Here we collect calculated maximum zone-centre phonon frequency without LO shift, mean nearest-neighbour distance, formation energy and density for 16 crystals that contain sulfur. The calculations used MACE-MPA-0 and were run in MACE 0.3.16.

```json
[
  {"crystal": "ScBS3 (I-4m2)", "max. phonon at Γ, no LO shift (cm⁻¹)": 579, "mean nearest-neighbour distance (Å)": 2.2011, "formation energy (eV/atom)": -0.941, "density (g/cm³)": 2.9},
  {"crystal": "MgZrS3 (Cm)", "max. phonon at Γ, no LO shift (cm⁻¹)": 397, "mean nearest-neighbour distance (Å)": 2.4979, "formation energy (eV/atom)": -1.388, "density (g/cm³)": 3.1},
  {"crystal": "Ti2GaCuS6 (P4/mmm)", "max. phonon at Γ, no LO shift (cm⁻¹)": 379, "mean nearest-neighbour distance (Å)": 2.5095, "formation energy (eV/atom)": -0.299, "density (g/cm³)": 3.5},
  {"crystal": "MgZn3Se2S2 (P3m1)", "max. phonon at Γ, no LO shift (cm⁻¹)": 346, "mean nearest-neighbour distance (Å)": 2.4358, "formation energy (eV/atom)": -0.874, "density (g/cm³)": 4.0},
  {"crystal": "Li4InAg3S4 (P-43m)", "max. phonon at Γ, no LO shift (cm⁻¹)": 290, "mean nearest-neighbour distance (Å)": 2.6343, "formation energy (eV/atom)": -0.598, "density (g/cm³)": 4.1},
  {"crystal": "Zr3HfS8 (C222)", "max. phonon at Γ, no LO shift (cm⁻¹)": 355, "mean nearest-neighbour distance (Å)": 2.5396, "formation energy (eV/atom)": -1.429, "density (g/cm³)": 4.1},
  {"crystal": "Mg2HgSeS2 (P3m1)", "max. phonon at Γ, no LO shift (cm⁻¹)": 324, "mean nearest-neighbour distance (Å)": 2.5317, "formation energy (eV/atom)": -0.964, "density (g/cm³)": 4.2},
  {"crystal": "Mg2Cd6Se5S3 (Cm)", "max. phonon at Γ, no LO shift (cm⁻¹)": 330, "mean nearest-neighbour distance (Å)": 2.5877, "formation energy (eV/atom)": -0.803, "density (g/cm³)": 4.5},
  {"crystal": "GeSnS2 (Cm)", "max. phonon at Γ, no LO shift (cm⁻¹)": 245, "mean nearest-neighbour distance (Å)": 2.6212, "formation energy (eV/atom)": -0.296, "density (g/cm³)": 4.6},
  {"crystal": "MnMoS3 (P2_1/m)", "max. phonon at Γ, no LO shift (cm⁻¹)": 420, "mean nearest-neighbour distance (Å)": 2.3415, "formation energy (eV/atom)": -0.643, "density (g/cm³)": 4.7},
  {"crystal": "In2S3 (R-3c)", "max. phonon at Γ, no LO shift (cm⁻¹)": 311, "mean nearest-neighbour distance (Å)": 2.5781, "formation energy (eV/atom)": -0.524, "density (g/cm³)": 4.8},
  {"crystal": "Ge2BiSb3S8 (C222)", "max. phonon at Γ, no LO shift (cm⁻¹)": 263, "mean nearest-neighbour distance (Å)": 2.7073, "formation energy (eV/atom)": -0.157, "density (g/cm³)": 4.8},
  {"crystal": "SmS (rock salt)", "max. phonon at Γ, no LO shift (cm⁻¹)": 223, "mean nearest-neighbour distance (Å)": 2.8350, "formation energy (eV/atom)": -2.036, "density (g/cm³)": 6.6},
  {"crystal": "LuTiSO2 (P4/mmm)", "max. phonon at Γ, no LO shift (cm⁻¹)": 523, "mean nearest-neighbour distance (Å)": 2.1798, "formation energy (eV/atom)": -2.384, "density (g/cm³)": 6.7},
  {"crystal": "MnIrS4 (P2_1/c)", "max. phonon at Γ, no LO shift (cm⁻¹)": 377, "mean nearest-neighbour distance (Å)": 2.2675, "formation energy (eV/atom)": -0.446, "density (g/cm³)": 7.2},
  {"crystal": "PdPt3TeS3 (Pm)", "max. phonon at Γ, no LO shift (cm⁻¹)": 353, "mean nearest-neighbour distance (Å)": 2.3756, "formation energy (eV/atom)": -0.348, "density (g/cm³)": 9.2}
]
```

SmS has the largest mean nearest-neighbour distance in the table (2.8350 Å), and LuTiSO2 the smallest (2.1798 Å). Crystals with a higher maximum zone-centre phonon frequency without LO shift mostly have a smaller mean nearest-neighbour distance, though this is a tendency and not a strict rule. The trend does not hold for Ti2GaCuS6 and PdPt3TeS3. The maximum zone-centre phonon frequency without LO shift is 379 cm⁻¹ for Ti2GaCuS6 and 353 cm⁻¹ for PdPt3TeS3, while the mean nearest-neighbour distance is 2.5095 Å and 2.3756 Å respectively, so the mean nearest-neighbour distance of Ti2GaCuS6 is larger.